For 10 crystals that contain sulfur, the minimum direct gaps were calculated with LDA using VASP, and the table gives the results. All calculations use structures previously relaxed with PBE. Of the quantities shown, the mean atomic mass is the one set by the formula alone.

| crystal | minimum direct gap (eV) | mean atomic mass (u) |
|---|---|---|
| BaPt2S3 (P4_12_12) | 1.1 | 104 |
| Rb2PtS2 (Immm) | 1.7 | 86 |
| Ge6Te3Se2S (C2/m) | 0.3 | 84 |
| Ba2HfS4 (I4/mmm) | 0.9 | 83 |
| WS3 (P4/ncc) | 0.9 | 70 |
| Hf2SeSF4 (P4/mmm) | 1.2 | 68 |
| CsGaS2 (C2/c) | 2.7 | 67 |
| ZnS (P6_3mc) | 1.8 | 49 |
| Al2S3 (R-3c) | 2.6 | 30 |
| KNaH2S2 (Pm) | 2.6 | 21 |

At 2.7 eV, the minimum direct gap of CsGaS2 is the largest in the set, and at 0.3 eV, that of Ge6Te3Se2S is the smallest. Where the mean atomic mass is higher, the minimum direct gap is usually smaller. The tendency fails for Rb2PtS2 and WS3. Although Rb2PtS2 has the higher mean atomic mass, 86 u against 70 u, its minimum direct gap of 1.7 eV is larger than the 0.9 eV of WS3. The comparison of BaPt2S3 with Ge6Te3Se2S gives one more exception. Although BaPt2S3 has the higher mean atomic mass (104 u against 84 u), its minimum direct gap is larger than that of Ge6Te3Se2S (1.1 eV against 0.3 eV). The mean atomic mass barely differs between Hf2SeSF4 (68 u) and CsGaS2 (67 u), while the minimum direct gap does: 1.2 eV against 2.7 eV.